The table below lists the density and longitudinal speed of sound of 6 crystals that contain zirconium, all calculated with PET-OMat-S in UPET 0.3.1.

```
crystal,structure,density (g/cm³),longitudinal speed of sound (km/s)
ZrNb3N4,Pmm2,7.9,7.968
ZrCrMo4N6,P3m1,8.3,7.939
Zr2TiCrN4,P2/m,6.6,7.598
ZrTi3Si4,Cmc2_1,4.6,7.553
Zr2HfN3,P-3m1,9.3,6.685
Zr2AsN,P4/mmm,6.8,6.395
```

Zr2HfN3 stands out with the highest density in the table (9.3 g/cm³), while the lowest density belongs to ZrTi3Si4 (4.6 g/cm³). In this table the longitudinal speed of sound and the density show no clear relation to each other. Zr2TiCrN4 and ZrTi3Si4 have nearly the same longitudinal speed of sound, 7.598 km/s and 7.553 km/s, but clearly different values of density: 6.6 g/cm³ and 4.6 g/cm³.